Listed below are the outward shift of the neighbours and maximum shift of a host atom of 8 indium vacancies. All values were obtained from rev-vdW-DF2 calculations in VASP.

| crystal | crystal structure | defect | mean outward shift of neighbours (Å) | max. shift of a host atom (Å) |
|---|---|---|---|---|
| InSe | P6_3/mmc | In vacancy, cell of 31 atoms | -0.7 | 1.35 |
| In2TeSe | P3m1 | In vacancy (site 3 of 4), cell of 31 atoms | -0.6 | 1.05 |
| Ga2In2SbAs3 | P3m1 | In vacancy (next to 1 As and 3 Sb), cell of 31 atoms | -0.5 | 0.53 |
| GaIn3Se4 | P3m1 | In vacancy (site 2 of 3), cell of 31 atoms | -0.4 | 1.69 |
| ZnIn2S4 | P6_3mc | In vacancy (4-fold site), cell of 41 atoms | -0.3 | 0.41 |
| In4Se3S | P3m1 | In vacancy (site 4 of 4), cell of 31 atoms | 0.0 | 1.18 |
| Ga3InS4 | P3m1 | In vacancy, cell of 31 atoms | 0.1 | 1.19 |
| Ga2In2Se3S | P3m1 | In vacancy (next to 1 In and 3 Se), cell of 31 atoms | 0.1 | 1.40 |

With 1.69 Å, the maximum shift of a host atom of the In vacancy in GaIn3Se4 is the largest in the set. With 0.41 Å, that of the In vacancy in ZnIn2S4 is the smallest. Within this table, the outward shift of the neighbours cannot be inferred from the maximum shift of a host atom. The two show no clear trend. For the 5 crystals that contain selenium, the mean maximum shift of a host atom is 1.33 Å. For the remaining crystals it is 0.71 Å.